### The maximum shift of a host atom and defect formation energy of point defects in crystals that contain arsenic, as calculated

Below, the maximum shift of a host atom and defect formation energy are listed for 15 point defects in crystals that contain arsenic. These values were obtained from calculations with PET-MAD-S 1.6+D3(BJ) in UPET.

| crystal | crystal structure | defect | max. shift of a host atom (Å) | defect formation energy (eV) |
|---|---|---|---|---|
| AlGa2As2P | I-4m2 | Al-on-Ga antisite, cell of 30 atoms | 0.0 | -0.4 |
| AlGa7As6P2 | R3 | Al-on-Ga antisite (site 2 of 3), cell of 32 atoms | 0.0 | -0.3 |
| AlGaSbAs | R3m | Al-on-Ga antisite, cell of 28 atoms | 0.0 | -0.2 |
| Al3In2As3P2 | R3m | P-on-As antisite (site 2 of 3), cell of 30 atoms | 0.1 | -0.1 |
| SrAgAs | P6_3/mmc | As-on-Ag antisite, cell of 24 atoms | 0.1 | 0.8 |
| As2Se3 | C2/m | Se vacancy (site 2 of 3), cell of 29 atoms | 0.6 | 1.0 |
| AgAsS2 | R-3 | Ag interstitial, cell of 25 atoms | 0.2 | 1.2 |
| Ga7Sb4As3 | Cm | Ga vacancy (site 4 of 7), cell of 27 atoms | 0.3 | 2.4 |
| AlIn6As7 | Cm | As vacancy (site 2 of 7), cell of 27 atoms | 0.5 | 2.6 |
| In2SbAs | P-4m2 | As vacancy, cell of 31 atoms | 0.4 | 2.6 |
| Zn2SiGeAs4 | I-4 | As vacancy, cell of 39 atoms | 0.4 | 2.7 |
| SrCaAsI | Pmm2 | Sr vacancy, cell of 31 atoms | 2.0 | 3.0 |
| GaIn2As3 | P3m1 | As vacancy (next to 3 Ga and 1 In), cell of 23 atoms | 0.7 | 3.1 |
| AlGa3SbAs3 | Pm | Sb interstitial, cell of 33 atoms | 1.1 | 3.6 |
| Al2Ga2As3P | P-4m2 | Ga vacancy, +0.5% biaxial strain in the (001) plane, cell of 31 atoms | 0.2 | 3.9 |

The 4 crystals that contain phosphorus have a mean maximum shift of a host atom of 0.1 Å, and the others one of 0.6 Å. A tendency can be seen for the maximum shift of a host atom to be larger where the defect formation energy is higher. Against this tendency, the Ga vacancy in Al2Ga2As3P has a higher defect formation energy than the Se vacancy in As2Se3 (3.9 eV against 1.0 eV) and still a smaller maximum shift of a host atom (0.2 Å against 0.6 Å). The energies listed are for neutral defects, where atoms are exchanged with the pure elements.